The values in this table are calculated mean nearest-neighbour distance and density of states near the Fermi level for 7 films with (110) faces, obtained with PBEsol as implemented in VASP.

| crystal | crystal structure | film | mean nearest-neighbour distance (Å) | DOS within 0.2 eV of the Fermi level (states/eV per atom) |
|---|---|---|---|---|
| Mn2AlCu(110) | Pmmm | 8.6 Å | 2.55 | 0.787 |
| Hf2TiC2O(110) | I4/mmm | 9.1 Å | 2.14 | 0.322 |
| MnNi2Sb(110) | Heusler | 8.4 Å | 2.50 | 0.636 |
| ScZn(110) | CsCl type | 9.3 Å | 2.83 | 1.304 |
| VFe(110) | CsCl type | 6.0 Å | 2.39 | 0.931 |
| MgZrGaRu(110) | F-43m | 4.5 Å | 2.59 | 1.295 |
| HfTiCN(110) | P4/mmm | 4.5 Å | 2.12 | 0.328 |

At 1.304 states/eV per atom, the density of states near the Fermi level of ScZn(110) is the highest in the table. The lowest is that of Hf2TiC2O(110), at 0.322 states/eV per atom. Across the table, the density of states near the Fermi level tends to be higher in crystals whose mean nearest-neighbour distance is larger. Mn2AlCu(110) and VFe(110) go against this tendency. The mean nearest-neighbour distance of Mn2AlCu(110) is larger (2.55 Å against 2.39 Å), yet its density of states near the Fermi level is lower: 0.787 states/eV per atom against 0.931 states/eV per atom.